I calculated the minimum direct gaps of 13 crystals that contain oxygen with LDA, using FLEUR, and the table lists the results. The structures used here had been relaxed beforehand with PBEsol, not with the method of the calculations themselves. Of the quantities listed, only the mean atomic mass is not a calculated value, because it is given by the formula.

```
crystal	minimum direct gap (eV)	mean atomic mass (u)
SrTiO3 (Amm2)	2.22	36.70
SrZr2PbO6 (Amm2)	3.65	57.33
Sc2O3 (R-3)	4.06	27.58
ZrAl2PbO6 (P4/mmm)	2.64	44.84
CoAgO2 (P6_3/mmc)	0.37	49.70
SrMg2O3 (Immm)	3.29	30.70
MgZnO2 (P4/mmm)	2.86	30.42
Al6TeO12 (R-3)	3.40	25.34
LiRhO2 (R-3m)	1.39	35.46
AlInCu2O4 (C2/m)	1.22	41.61
LaYSc2O6 (I-42m)	3.23	41.37
LiCoO2 (R-3m)	0.95	24.47
MgWO4 (P2/c)	3.38	45.36
```

Sorting the crystals by minimum direct gap brings no clear order into their mean atomic mass. Al6TeO12 and MgWO4 have nearly the same minimum direct gap, 3.40 eV and 3.38 eV, but clearly different mean atomic masses: 25.34 u and 45.36 u. The minimum direct gap ranges from 0.37 eV for CoAgO2 to 4.06 eV for Sc2O3.